This table covers 15 crystals with the rock-salt structure. For each, the volume per atom and density were computed with r2SCAN. VASP was used.

```json
[
  {"crystal": "AlCu", "volume per atom (Å³)": 15.6, "density (g/cm³)": 4.82},
  {"crystal": "BP", "volume per atom (Å³)": 10.1, "density (g/cm³)": 3.45},
  {"crystal": "InP", "volume per atom (Å³)": 20.7, "density (g/cm³)": 5.85},
  {"crystal": "AsH", "volume per atom (Å³)": 11.0, "density (g/cm³)": 5.72},
  {"crystal": "CsCl", "volume per atom (Å³)": 43.0, "density (g/cm³)": 3.25},
  {"crystal": "CdSe", "volume per atom (Å³)": 23.1, "density (g/cm³)": 6.89},
  {"crystal": "LaTe", "volume per atom (Å³)": 34.2, "density (g/cm³)": 6.47},
  {"crystal": "GeF", "volume per atom (Å³)": 16.4, "density (g/cm³)": 4.64},
  {"crystal": "AgCl", "volume per atom (Å³)": 21.3, "density (g/cm³)": 5.59},
  {"crystal": "GaP", "volume per atom (Å³)": 16.7, "density (g/cm³)": 5.00},
  {"crystal": "CsI", "volume per atom (Å³)": 59.6, "density (g/cm³)": 3.62},
  {"crystal": "LaSb", "volume per atom (Å³)": 35.3, "density (g/cm³)": 6.13},
  {"crystal": "YTe", "volume per atom (Å³)": 29.3, "density (g/cm³)": 6.13},
  {"crystal": "AgI", "volume per atom (Å³)": 28.7, "density (g/cm³)": 6.79},
  {"crystal": "ZrN", "volume per atom (Å³)": 12.1, "density (g/cm³)": 7.24}
]
```

The density ranges from 3.25 g/cm³ for CsCl to 7.24 g/cm³ for ZrN. No clear tendency links the density to the volume per atom in these data. Density is the mean atomic mass divided by the volume per atom. With the mass in u and the volume in Å³, the quotient is multiplied by 1.6605 to give g/cm³.